# Computed electron affinity, surface energy, band gap and ionisation energy of films that contain tellurium

The table holds calculated electron affinity, surface energy, band gap and ionisation energy. It covers 13 films that contain tellurium. The method is PBE, and the program is GPAW 26.7.0.

| crystal | crystal structure | film | electron affinity (eV) | surface energy (J/m²) | band gap (eV) | ionisation energy (eV) |
|---|---|---|---|---|---|---|
| InAuTeSe(11-20) | R3m | 4.5 Å | 3.8 | 0.06 | 1.8 | 5.609 |
| BaCd2TeC(11-20) | P3m1 | 4.4 Å | 2.7 | 0.34 | 0.7 | 3.401 |
| Cs2TeCl6(111) | Fm-3m | 18.7 Å | 3.4 | 0.05 | 2.8 | 6.147 |
| K2SiPbTe4(010) | C2/m | 4.2 Å | 3.1 | -0.03 | 1.7 | 4.763 |
| BaTe(110) | rock salt | 7.5 Å | 2.7 | 0.54 | 0.9 | 3.608 |
| Mg2Cd3Te4Se(010) | Cm | 6.9 Å | 3.7 | 0.28 | 1.8 | 5.516 |
| Rb2TeCl6(111) | Fm-3m | 6.1 Å | 3.5 | 0.05 | 2.8 | 6.229 |
| Zn3Te2Se(11-20) | P3m1 | 4.3 Å | 3.2 | 0.18 | 2.4 | 5.540 |
| Na2Bi2TeS3(010) | Cm | 8.3 Å | 3.2 | 0.29 | 1.6 | 4.830 |
| Zn4CdTe4S(100) | Imm2 | 4.3 Å | 3.0 | 0.27 | 2.5 | 5.487 |
| Zn3Cd3TeSe3S2(10-10) | P31m | 18.9 Å | 4.3 | 0.25 | 1.3 | 5.617 |
| PdTeSe(11-20) | P3m1 | 4.0 Å | 4.1 | 0.35 | 0.4 | 4.487 |
| Ge2SnTeSe2(11-20) | P3m1 | 4.1 Å | 3.9 | 0.16 | 1.0 | 4.899 |

The surface energy ranges from -0.03 J/m² for K2SiPbTe4(010) to 0.54 J/m² for BaTe(110). Where the surface energy is higher, the band gap is usually smaller.

Mg2Cd3Te4Se(010) and Ge2SnTeSe2(11-20) run against this tendency. The surface energy of Mg2Cd3Te4Se(010) is higher, at 0.28 J/m² against 0.16 J/m². Yet its band gap is larger, at 1.8 eV against 1.0 eV. Zn4CdTe4S(100) and K2SiPbTe4(010) likewise break the pattern. The surface energy is higher for Zn4CdTe4S(100) (0.27 J/m²) than for K2SiPbTe4(010) (-0.03 J/m²). The band gap of Zn4CdTe4S(100) (2.5 eV) is still larger than that of K2SiPbTe4(010) (1.7 eV).